Crystals of space group P4/mmm: bulk modulus, Debye temperature, Poisson's ratio and longitudinal speed of sound

Calculations with PBEsol in VASP give the bulk modulus, Debye temperature, Poisson's ratio and longitudinal speed of sound shown here. The set holds 18 crystals of space group P4/mmm.

```
crystal,bulk modulus (GPa),elastic Debye temperature (K),Poisson's ratio,longitudinal speed of sound (km/s)
CsNaI2,12.06,112,0.3083,2.3
SrPbTe2,39.56,182,0.2730,3.2
ZnSnTe2,52.76,198,0.3211,3.5
Sn2Pb2TeSe2S,53.20,213,0.2814,3.5
NaInO,52.46,351,0.2090,4.5
NaSr2AuO4,92.12,374,0.2712,4.9
Ge2SeS,69.15,375,0.2056,5.1
CaHf2PbO6,178.82,436,0.2975,5.8
NbCo2Pt,266.69,474,0.2664,5.9
Al2NiCu,151.67,493,0.3008,6.4
TiRu2Mo,268.43,457,0.3180,6.4
Al5CuRuW,163.59,513,0.2454,6.4
Li2HCl,34.42,574,0.1893,6.7
ZrHfN2,280.61,576,0.2531,6.9
HfMoC2,302.44,622,0.2318,7.1
FeNiSi4,183.43,523,0.3399,7.4
ReWO6,252.15,592,0.2811,7.7
CaMgO2,131.06,759,0.2116,8.7
```

There is a tendency here. Crystals with a higher longitudinal speed of sound mostly show a higher Debye temperature too. One exception is FeNiSi4 compared with ZrHfN2. The longitudinal speed of sound of FeNiSi4 is higher (7.4 km/s against 6.9 km/s). Its Debye temperature, 523 K, is still lower than the 576 K of ZrHfN2. At the top of the range is CaMgO2, with the highest longitudinal speed of sound: 8.7 km/s. At the bottom is CsNaI2, with 2.3 km/s. The 3 crystals that contain tellurium have a mean longitudinal speed of sound of 3.4 km/s. The others average 6.1 km/s.